## Cohesive energies across crystals of two elements

The table below lists the cohesive energies of 14 crystals of two elements, calculated with AFQMC in the unnamed code. The crystal structures were relaxed with r2SCAN before these calculations. The mean atomic mass in the table is not a calculated result. It follows directly from the formula.

```
crystal    structure  mean atomic mass (u)  cohesive energy (eV/atom)
CaSe        P6_3/mmc                    60                       4.32
BaP            P-6m2                    84                       3.82
BaO        NiAs type                    77                       5.08
ZnTe     zinc blende                    96                       2.46
CN              Pnnm                    13                       5.81
AlP         P4_2/mnm                    29                       4.23
GaP      zinc blende                    50                       3.76
AlN      zinc blende                    20                       5.80
CaF2            Pnnm                    26                       5.33
Ag3P            R-3m                    89                       2.69
CaF2        P6_3/mmc                    26                       5.20
GaAs     zinc blende                    72                       3.39
SeO3            R-3c                    32                       2.88
MgSe     zinc blende                    52                       3.59
```

The cohesive energy mostly falls as the mean atomic mass rises. BaO does not fit this tendency. Its mean atomic mass is higher than that of SeO3 (77 u against 32 u), yet its cohesive energy is higher (5.08 eV/atom against 2.88 eV/atom). Looking at the cohesive energy, ZnTe is at the low end of the table with 2.46 eV/atom and CN at the high end with 5.81 eV/atom.